**Results for crystals of space group I-4 that contain oxygen: lattice parameter a and minimum direct gap**

The table below gives the lattice parameter a and minimum direct gap of 7 crystals of space group I-4 that contain oxygen. All values were calculated with AM05 in SIESTA 5.4.2.

| crystal | a (Å) | minimum direct gap (eV) |
|---|---|---|
| BAsO4 | 4.485 | 4.718 |
| ZrHfTiSiO8 | 4.844 | 3.431 |
| BBiO4 | 4.936 | 1.139 |
| Ga2CdO4 | 4.958 | 1.771 |
| LaScNb2O8 | 5.202 | 3.448 |
| LaLuNb2O8 | 5.261 | 3.781 |
| LaYNb2O8 | 5.288 | 3.874 |

Sorting the crystals by minimum direct gap does not bring the lattice parameter a into any recognisable order. The 3 crystals that contain niobium have a mean lattice parameter a of 5.250 Å. For the others, the mean is 4.806 Å.